Calculated volume per atom, density of states near the Fermi level and formation energy of crystals that contain tantalum

Using VASP 6.6.1, the volume per atom, density of states near the Fermi level and formation energy of 11 crystals that contain tantalum were calculated with r2SCAN+D3(BJ). The results are set out in the table below. Note the difference in kind: the mean atomic mass comes from the formula, not from the calculations.

```
crystal           mean atomic mass (u)  volume per atom (Å³)  DOS within 0.2 eV of the Fermi level (states/eV per atom)  formation energy (eV/atom)
TiTaSnS6 (R3)                     60.0                21.154                                                        0.2                     -1.0858
TaSn2SeS5 (P3m1)                  73.1                22.241                                                        0.2                     -0.7243
HfTaSnSe6 (P3m1)                 105.8                24.443                                                        0.3                     -0.9365
ZrHfTaS6 (Cm)                     71.4                21.270                                                        0.3                     -1.6382
TaSnSe4 (P-3m1)                  102.6                24.140                                                        0.4                     -0.6269
ZrTaSe2S2 (Pm)                    82.4                22.168                                                        0.4                     -1.3687
TaWSeS3 (P3m1)                    90.0                19.300                                                        0.4                     -1.0212
TaWTe2S2 (Cm)                    114.0                21.997                                                        0.6                     -0.6310
TaReTe2S2 (P3m1)                 114.4                22.064                                                        0.8                     -0.4464
TaSeS (R3m)                       97.3                20.679                                                        0.8                     -1.0912
TaTlSe4 (P-6m2)                  116.9                24.193                                                        0.8                     -0.2848
```

No crystal in the table exceeds TaTlSe4 in formation energy, which reaches -0.2848 eV/atom there, and none falls below ZrHfTaS6, at -1.6382 eV/atom. Crystals with a higher mean atomic mass mostly have a higher formation energy as well. Not every pair fits, however. For TaSeS and TaSn2SeS5 the mean atomic mass is 97.3 u and 73.1 u, and the formation energy is -1.0912 eV/atom and -0.7243 eV/atom, so the higher mean atomic mass here goes with the lower formation energy. Among the crystals listed, 8 contain sulfur. Their formation energy averages -1.0009 eV/atom, compared with -0.6161 eV/atom for the others.